Crystals that contain lanthanum and their mean nearest-neighbour distance and density

Listed here are 10 crystals that contain lanthanum with their mean nearest-neighbour distance and density. All values were calculated with PBEsol in VASP.

| crystal | structure | mean nearest-neighbour distance (Å) | density (g/cm³) |
|---|---|---|---|
| LaCeAu2Bi2Sb2 | Pmm2 | 3.05 | 10.91 |
| NaLaZnCd3P4 | Pm | 2.62 | 5.30 |
| LaYFe2O6 | I-42m | 2.02 | 6.71 |
| LaLuY2O6 | P3m1 | 2.28 | 7.15 |
| LaRu4P12 | Im-3 | 2.35 | 5.87 |
| Cs2LiLaCl6 | Fm-3m | 2.81 | 3.50 |
| LaScO3 | R3c | 2.13 | 5.84 |
| Ca3La3Pb2 | R-3m | 3.49 | 6.30 |
| LaGdC12 | Fm-3m | 1.54 | 5.72 |
| LaLu2YB16 | Pm | 1.89 | 6.21 |

No clear connection between mean nearest-neighbour distance and density appears in these data. For mean nearest-neighbour distance, the extremes are Ca3La3Pb2 with 3.49 Å and LaGdC12 with 1.54 Å.